The table lists 11 point defects in crystals that contain silicon with their gap between filled and empty levels and maximum atomic spin moment, calculated with PBE+D3 in GPAW 26.7.0. The geometries come from an earlier relaxation with PBEsol.

```
crystal     crystal structure                                      defect  gap between filled and empty levels (eV)  max. spin moment of an atom (μB)
Si2GeN4                    Pm  Ge vacancy (site 2 of 2), cell of 27 atoms                                     0.000                             0.357
SiO2                 P4_12_12                                       25% B                                     0.000                             0.141
Si3SnO8                    C2                  In-doped, cell of 24 atoms                                     0.000                             0.096
Si3N4                   I-43d                Si vacancy, cell of 27 atoms                                     0.000                             0.233
Na4SiO4                   P-1  Na vacancy (site 1 of 4), cell of 35 atoms                                     0.000                             0.085
Al2Ga2SiO8               C2/m                Al vacancy, cell of 25 atoms                                     0.000                             0.396
Si2Ge3SnN8                 Pm  Ge vacancy (site 2 of 3), cell of 27 atoms                                     0.000                             0.340
SnSiO4                P-42_1m                                     12.5% N                                     0.140                             0.256
Si3GeO8                   P-4                  Ga-doped, cell of 24 atoms                                     0.273                             0.267
SiGeO4                P-42_1m                                     12.5% N                                     0.366                             0.286
Si3Ge3N8                   R3            N interstitial, cell of 29 atoms                                     0.546                             0.164
```

Knowing the maximum atomic spin moment of a crystal in this table says little about its gap between filled and empty levels. The largest maximum atomic spin moment belongs to the Al vacancy in Al2Ga2SiO8, at 0.396 μB. The smallest belongs to the Na vacancy in Na4SiO4, at 0.085 μB.